# Minimum direct gap and effective electron mass for a set of crystals of two elements

Here are the minimum direct gap and effective electron mass I calculated for 7 crystals of two elements, using optB88-vdW as implemented in VASP. I should add that the structures used here had already been relaxed with PBEsol. The mean atomic mass in the table is not a result of the calculations but follows directly from the formula.

```
crystal  structure  minimum direct gap (eV)  mean atomic mass (u)  electron mass (mₑ)
Ga2Te5        I4/m                      0.7                   111               0.156
In2Te5        I4/m                      0.8                   124               0.305
B2Te5         I4/m                      0.9                    94               0.332
Al2O3         C2/m                      5.0                    20               0.387
InF3          R-3c                      4.4                    43               0.496
SiO2        P3_221                      6.1                    20               0.503
SiO2        P6_222                      5.7                    20               0.526
```

The minimum direct gap follows the effective electron mass fairly well, in the sense that crystals whose effective electron mass is larger mostly have a larger minimum direct gap too. Not every pair fits, though. InF3 has an effective electron mass of 0.496 mₑ and Al2O3 one of 0.387 mₑ, so InF3 is the one with the larger effective electron mass, and still its minimum direct gap of 4.4 eV is smaller than the 5.0 eV of Al2O3. No crystal in the table has an effective electron mass above that of SiO2 (P6_222), which is 0.526 mₑ, or below that of Ga2Te5, which is 0.156 mₑ.